Calculations with PBEsol in Quantum ESPRESSO gave the formation energy, Fermi velocity and elastic constant C33 of 6 crystals of space group P4/mmm that contain oxygen, which are listed here.

| crystal | formation energy (eV/atom) | mean Fermi velocity (×10⁵ m/s) | C33 (GPa) |
|---|---|---|---|
| LiTiO2 | -2.728 | 5.674 | 608.90 |
| LiNiO2 | -1.201 | 3.553 | 492.82 |
| CaCuO2 | -1.863 | 6.730 | 192.61 |
| SrFeO2 | -2.030 | 3.621 | 156.63 |
| SrAgO2 | -1.554 | 8.080 | 138.14 |
| InHgO | -0.138 | 7.076 | 69.30 |

LiTiO2 shows the highest elastic constant C33, 608.90 GPa, while InHgO shows the lowest elastic constant C33, 69.30 GPa. In most cases, a higher elastic constant C33 goes with a lower Fermi velocity. The tendency does not hold for LiTiO2 and LiNiO2. Although LiTiO2 has the higher elastic constant C33, 608.90 GPa compared with 492.82 GPa, its Fermi velocity of 5.674 ×10⁵ m/s is higher than the 3.553 ×10⁵ m/s of LiNiO2.